**Calculated lattice parameter a and density for crystals of space group R3c**

For 10 crystals of space group R3c we calculated the lattice parameter a and density with r2SCAN+D3(BJ)-ATM, using the unnamed plane-wave code, and the results are collected in the table below. The column of mean atomic masses is derived from the formulas, not from the calculations.

| crystal | mean atomic mass (u) | a (Å) | density (g/cm³) |
|---|---|---|---|
| ScAlO3 | 24.0 | 5.060 | 4.112 |
| ZnSiO3 | 28.3 | 4.837 | 5.644 |
| ScGaO3 | 32.5 | 5.160 | 5.129 |
| ZnGeO3 | 37.2 | 5.008 | 6.553 |
| AlInO3 | 38.0 | 5.133 | 6.239 |
| ScInO3 | 41.6 | 5.403 | 5.677 |
| ZnSnO3 | 46.4 | 5.262 | 6.895 |
| LiTaO3 | 47.2 | 5.121 | 7.514 |
| LiTaS3 | 56.8 | 6.241 | 5.014 |
| LiTaSe3 | 85.0 | 6.550 | 6.501 |

The largest lattice parameter a in the table belongs to LiTaSe3, at 6.550 Å, while ZnSiO3 has the smallest, at 4.837 Å. There is a general tendency for the mean atomic mass to be higher where the lattice parameter a is larger. ScGaO3 and LiTaO3 run against this tendency. Although the lattice parameter a of ScGaO3 is larger, 5.160 Å as against 5.121 Å, its mean atomic mass (32.5 u) is lower than that of LiTaO3 (47.2 u). The mean lattice parameter a is 5.971 Å among the 3 crystals that contain tantalum and 5.123 Å among those that do not. Each step down the group increases the lattice parameter a, as the series ScAlO3 5.060 Å, ScGaO3 5.160 Å, ScInO3 5.403 Å shows.